The table below lists the volume per atom, c-axis thermal expansion coefficient at 300 K and elastic constant C33 of 8 crystals of space group P-3m1, all calculated with PET-OMAD-S in UPET.

\begin{tabular}{lrrr}
\hline
crystal & volume per atom (Å³) & c-axis thermal expansion coefficient at 300 K (×10⁻⁶/K) & C33 (GPa) \\
\hline
TaNbC2 & 11.4 & 0.8 & 613.3 \\
RhRu & 13.4 & 9.1 & 549.9 \\
Ga3Ni2 & 13.5 & 12.8 & 268.6 \\
Rb2PdC2 & 25.8 & -8.3 & 240.5 \\
CuPtSb2 & 19.9 & 4.6 & 172.1 \\
Bi2SO2 & 18.1 & 12.4 & 150.3 \\
CaZn2As2 & 20.4 & 29.0 & 100.1 \\
Pb3TeSe2 & 30.0 & 17.0 & 61.7 \\
\hline
\end{tabular}

Among these crystals, Pb3TeSe2 has the largest volume per atom, 30.0 Å³, and TaNbC2 the smallest volume per atom, 11.4 Å³. In most cases, a higher elastic constant C33 goes together with a smaller volume per atom. One deviation concerns Rb2PdC2 and Bi2SO2, where the elastic constant C33 is higher for Rb2PdC2 (240.5 GPa, compared with 150.3 GPa for Bi2SO2) but the volume per atom of Rb2PdC2 (25.8 Å³) is larger than that of Bi2SO2 (18.1 Å³).